Crystals with the hcp structure: Fermi velocity and density of states near the Fermi level

Let's look at 6 crystals with the hcp structure. We use Elk 10.4.9 with WC to calculate their Fermi velocity and density of states near the Fermi level, and the table sums them up. We don't relax the structures in these runs. That step uses r2SCAN, a different method, and happens first.

```
crystal  mean Fermi velocity (×10⁵ m/s)  DOS within 0.2 eV of the Fermi level (states/eV per atom)
Ti                                2.627                                                       1.17
Ir                                5.321                                                       1.18
Os                                7.882                                                       0.58
Cu                                9.871                                                       0.33
Au                               12.598                                                       0.31
Ag                               12.913                                                       0.29
```

Fermi velocity and density of states near the Fermi level tend to pull in opposite directions here: a higher Fermi velocity usually comes with a lower density of states near the Fermi level. Not every pair follows it. Ir has a Fermi velocity of 5.321 ×10⁵ m/s and Ti one of 2.627 ×10⁵ m/s, but the density of states near the Fermi level of Ir is 1.18 states/eV per atom, which is higher than the 1.17 states/eV per atom of Ti.